Here we have 15 films that contain sulfur, and for each one the ionisation energy and band gap were calculated with optB86b-vdW, using VASP. Before any of this, the structures had been relaxed with a different method, PBEsol.

| crystal | crystal structure | film | ionisation energy (eV) | band gap (eV) |
|---|---|---|---|---|
| BaCSNCl(010) | P2_1/m | 11.4 Å | 5.7 | 3.9 |
| BaCaS2(11-20) | R-3m | 8.5 Å | 4.3 | 2.2 |
| MgCd2S3(11-20) | P3m1 | 6.1 Å | 6.1 | 2.1 |
| Mg2SnS3(010) | Immm | 5.5 Å | 5.0 | 2.1 |
| ZnCd4Se2S3(100) | Imm2 | 4.1 Å | 6.0 | 2.1 |
| Mg2SeS(010) | Pmmn | 21.3 Å | 5.1 | 2.0 |
| CdPbSeS(11-20) | R3m | 4.1 Å | 5.2 | 1.8 |
| Sr2SO3(100) | – | 10 Å, S at the surface | 5.3 | 1.8 |
| Cd2SeS(11-20) | P3m1 | 8.4 Å | 6.1 | 1.7 |
| HgS(10-10) | P3_221 | 11.9 Å | 6.0 | 1.5 |
| Ba2SO(11-20) | R-3m | 6.2 Å | 3.7 | 1.5 |
| Al2S3(0001) | R-3c | 10.9 Å | 7.1 | 1.4 |
| BaTiS4(110) | C2/c | 12.7 Å | 4.9 | 1.3 |
| Sn2SeS(11-20) | R-3m | 4.1 Å | 5.0 | 1.2 |
| Ge2TeS(11-20) | R3m | 6.0 Å | 4.9 | 0.5 |

- Knowing the band gap of a crystal here doesn't tell you much about its ionisation energy, since the two aren't related in any obvious way.
- Of the crystals here, 4 contain barium. Their mean ionisation energy is 4.7 eV, against 5.6 eV for the others.
- Al2S3(0001) comes out with the highest ionisation energy in the table, 7.1 eV, while Ba2SO(11-20) has the lowest, 3.7 eV.